**Mean nearest-neighbour distance and minimum optical phonon frequency for a set of crystals that contain gallium**

For 12 crystals that contain gallium, the table gives mean nearest-neighbour distance and minimum optical phonon frequency. The values come from SevenNet-0 calculations that I run in SevenNet.

<table>
<tr><th>crystal</th><th>structure</th><th>mean nearest-neighbour distance (Å)</th><th>min. optical phonon at Γ (cm⁻¹)</th></tr>
<tr><td>Sc2GaIn2N5</td><td>Imm2</td><td>2.2406</td><td>-118.03</td></tr>
<tr><td>Ga2AsP</td><td>P3m1</td><td>2.4093</td><td>51.83</td></tr>
<tr><td>Sc7GaN8</td><td>Pmm2</td><td>2.0836</td><td>125.24</td></tr>
<tr><td>Ga5Sb4As</td><td>Imm2</td><td>2.6148</td><td>43.68</td></tr>
<tr><td>YGa2InN4</td><td>P-42m</td><td>2.0663</td><td>120.59</td></tr>
<tr><td>ScGa3Ge2S8</td><td>C222</td><td>2.4138</td><td>-176.90</td></tr>
<tr><td>Ga5Co2Ru3</td><td>R-3m</td><td>2.5179</td><td>75.14</td></tr>
<tr><td>V4GaTe8</td><td>F-43m</td><td>2.6820</td><td>60.05</td></tr>
<tr><td>Ga5As4P</td><td>Imm2</td><td>2.4468</td><td>61.79</td></tr>
<tr><td>NaGaInCuO4</td><td>P3m1</td><td>2.0206</td><td>-113.56</td></tr>
<tr><td>GaAuO2</td><td>P3m1</td><td>1.9797</td><td>-101.63</td></tr>
<tr><td>GaRu3</td><td>Cu3Au type</td><td>2.7026</td><td>-30.58</td></tr>
</table>

The mean nearest-neighbour distance tells you little about the minimum optical phonon frequency here. The two show no clear link in this table. The mean nearest-neighbour distance hardly separates Ga2AsP (2.4093 Å) from ScGa3Ge2S8 (2.4138 Å), while the minimum optical phonon frequency does: 51.83 cm⁻¹ for Ga2AsP, -176.90 cm⁻¹ for ScGa3Ge2S8. GaRu3 has the largest mean nearest-neighbour distance in the table, 2.7026 Å, and GaAuO2 the smallest, 1.9797 Å.

Some frequencies in the table carry a minus sign. These are imaginary frequencies, and they show that the structure is not stable in this form.